Here we look at 14 crystals that contain cobalt. For each one, the density and elastic constant C33 were computed with PET-OMat-S, using UPET 0.3.1, and the results are collected in the table.

\begin{tabular}{lrr}
\hline
crystal & density (g/cm³) & C33 (GPa) \\
\hline
Ga2CoTe4 (P-42m) & 5.5 & 43 \\
Co3Ni2Ir (P-3m1) & 11.5 & 389 \\
Fe3Co4Ni2Sn3 (P-3m1) & 9.0 & 225 \\
Al6CoIr3 (P3m1) & 8.6 & 283 \\
Co2Cu (CdI2 type) & 9.0 & 319 \\
Ta2Co9W (R3m) & 12.6 & 431 \\
Co3Pd3Sn2 (R-3m) & 10.1 & 208 \\
Ti2TaCo8Mo (P3m1) & 9.5 & 319 \\
Al5Co3Ir2 (P-6m2) & 8.2 & 148 \\
CoNi4Cu5 (P-6m2) & 9.0 & 320 \\
Al2CoNi (I4/mmm) & 6.0 & 188 \\
Nb3Co7W3 (R3m) & 12.0 & 419 \\
Fe3Co2Ni (P-3m1) & 8.3 & 323 \\
Co6Ni2SiGe3 (P3m1) & 8.7 & 308 \\
\hline
\end{tabular}

Sort the rows by elastic constant C33 and the density mostly climbs along with it, so a higher elastic constant C33 usually means a higher density. Not every pair follows this rule. Fe3Co2Ni has a higher elastic constant C33 than Co3Pd3Sn2 (323 GPa against 208 GPa), yet its density is lower: 8.3 g/cm³ against 10.1 g/cm³. Splitting the table helps here. Crystals that contain aluminium, 3 in all, average 7.6 g/cm³ in density, and the rest average 9.6 g/cm³.